# Crystals that contain lead: computed minimum direct gap, volume per atom and Poisson's ratio

Below you will find minimum direct gap, volume per atom and Poisson's ratio of 14 crystals that contain lead. The numbers come from r2SCAN+rVV10 calculations run in VASP. The mean atomic mass in the table is not a calculated result. It follows directly from the formula.

| crystal | structure | minimum direct gap (eV) | mean atomic mass (u) | volume per atom (Å³) | Poisson's ratio |
|---|---|---|---|---|---|
| SrTi2PbO6 | Fm-3m | 2.4 | 48.7 | 12.02 | 0.255 |
| PbAs2O6 | P-31m | 3.3 | 50.3 | 12.60 | 0.297 |
| SnPb3O6 | R3 | 2.5 | 83.6 | 16.59 | 0.288 |
| PbF2 | fluorite | 5.0 | 81.7 | 17.06 | 0.363 |
| SnPbO2 | P4/nmm | 1.9 | 89.5 | 18.64 | 0.273 |
| PbS2 | P6_3mc | 0.5 | 90.4 | 24.25 | 0.283 |
| PbSe | rock salt | 0.6 | 143.1 | 29.05 | 0.266 |
| PbSe | P6_3mc | 0.2 | 143.1 | 31.99 | 0.286 |
| Pb3Te2Se | P-3m1 | 0.9 | 159.3 | 32.45 | 0.254 |
| PbTe | rock salt | 1.0 | 167.4 | 34.19 | 0.246 |
| SnPbBr4 | R-3m | 2.5 | 107.6 | 34.33 | 0.319 |
| PbBr2 | P3m1 | 2.9 | 122.3 | 35.22 | 0.311 |
| SnPbI4 | R-3m | 2.2 | 138.9 | 41.63 | 0.287 |
| PbI2 | P3m1 | 2.6 | 153.7 | 42.67 | 0.291 |

Sorting by minimum direct gap mostly sorts by Poisson's ratio as well: crystals with a larger minimum direct gap generally show a higher Poisson's ratio. The trend breaks for SrTi2PbO6 and PbSe (P6_3mc). With 2.4 eV against 0.2 eV, the minimum direct gap of SrTi2PbO6 is larger, while its Poisson's ratio of 0.255 is lower than the 0.286 of PbSe (P6_3mc). The same kind of exception shows up for PbTe and PbS2. Although PbTe has the larger minimum direct gap of the two (1.0 eV vs. 0.5 eV), its Poisson's ratio of 0.246 is lower than the 0.283 of PbS2.